## Table of minimum direct gaps for crystals of space group P3m1

Below are the minimum direct gaps of 8 crystals of space group P3m1. They were calculated, not measured. The method was PBE+SOC, and the program was SIESTA. The calculations used structures relaxed earlier with PBE. The mean atomic mass depends only on the formula. It is not an output of the calculations.

| crystal | mean atomic mass (u) | minimum direct gap (eV) |
|---|---|---|
| ScAlN2 | 25.0 | 3.20 |
| GaAlN2 | 31.2 | 2.76 |
| InAlN2 | 42.5 | 0.98 |
| CsLiSO | 47.0 | 0.92 |
| RbLiSO | 35.1 | 0.80 |
| AlInAsP | 61.9 | 0.68 |
| Si3Ge5 | 55.9 | 0.32 |
| NaLiSO | 19.5 | 0.15 |

ScAlN2 has the largest minimum direct gap of the table, 3.20 eV. NaLiSO has the smallest, 0.15 eV. A crystal's minimum direct gap gives no clear hint of its mean atomic mass in this set. The 3 crystals that contain nitrogen have a mean minimum direct gap of 2.31 eV. The others have a mean of 0.57 eV.